## Overview of the band gap, Debye temperature and longitudinal speed of sound of crystals that contain tellurium

The following table contains calculated band gap, Debye temperature and longitudinal speed of sound for 6 crystals that contain tellurium. The calculations were done with LDA in SIESTA.

```
crystal      structure  band gap (eV)  elastic Debye temperature (K)  longitudinal speed of sound (km/s)
Mg3CdTe3Se        Pmm2            1.7                          187.5                                 3.8
MgCd2HgTe4         I-4            0.8                          152.3                                 3.2
AlCdAgHgTe4        I-4            0.6                          166.9                                 3.4
Zn5Hg2TeS6         R3m            0.0                          234.0                                 4.2
PdTe2             Pa-3            0.0                          225.9                                 4.1
InTe         NiAs type            0.0                          205.2                                 3.5
```

Looking at the Debye temperatures and band gaps together, a higher Debye temperature is mostly accompanied by a smaller band gap. For Mg3CdTe3Se and MgCd2HgTe4, the trend is reversed: Mg3CdTe3Se has the higher Debye temperature of the two (187.5 K and 152.3 K), but the band gap of Mg3CdTe3Se (1.7 eV) is larger than that of MgCd2HgTe4 (0.8 eV). These calculations do not show whether all of these crystals can be made. Some of them exist only on paper.